This report covers 8 crystals of space group Imm2 that contain oxygen. Their maximum zone-centre phonon frequency without LO shift and transverse speed of sound were obtained from PBEsol calculations carried out with VASP 6.6.1.

<table>
<tr><th>crystal</th><th>max. phonon at Γ, no LO shift (cm⁻¹)</th><th>transverse speed of sound (km/s)</th></tr>
<tr><td>Si2N2O</td><td>1064.1</td><td>5.6</td></tr>
<tr><td>Si2GeSnO8</td><td>881.6</td><td>4.8</td></tr>
<tr><td>MgSiO3</td><td>877.8</td><td>4.9</td></tr>
<tr><td>ZnSiO3</td><td>875.9</td><td>4.2</td></tr>
<tr><td>BaSc2TiO6</td><td>723.0</td><td>3.5</td></tr>
<tr><td>SrSc2TiO6</td><td>718.5</td><td>3.4</td></tr>
<tr><td>Mg2Zn2CdO5</td><td>590.6</td><td>2.7</td></tr>
<tr><td>Mg2Zn3O5</td><td>576.8</td><td>3.0</td></tr>
</table>

The transverse speed of sound and the maximum zone-centre phonon frequency without LO shift broadly move together here. Where the transverse speed of sound is higher, the maximum zone-centre phonon frequency without LO shift is mostly higher too. Compare MgSiO3 with Si2GeSnO8. Although MgSiO3 has a higher transverse speed of sound (4.9 km/s versus 4.8 km/s), its maximum zone-centre phonon frequency without LO shift is lower (877.8 cm⁻¹ versus 881.6 cm⁻¹). Of the crystals in the table, 4 contain silicon. Their mean transverse speed of sound is 4.9 km/s, while the others have a mean of 3.1 km/s. Si2N2O has the highest transverse speed of sound in the table, at 5.6 km/s, and Mg2Zn2CdO5 has the lowest transverse speed of sound, at 2.7 km/s.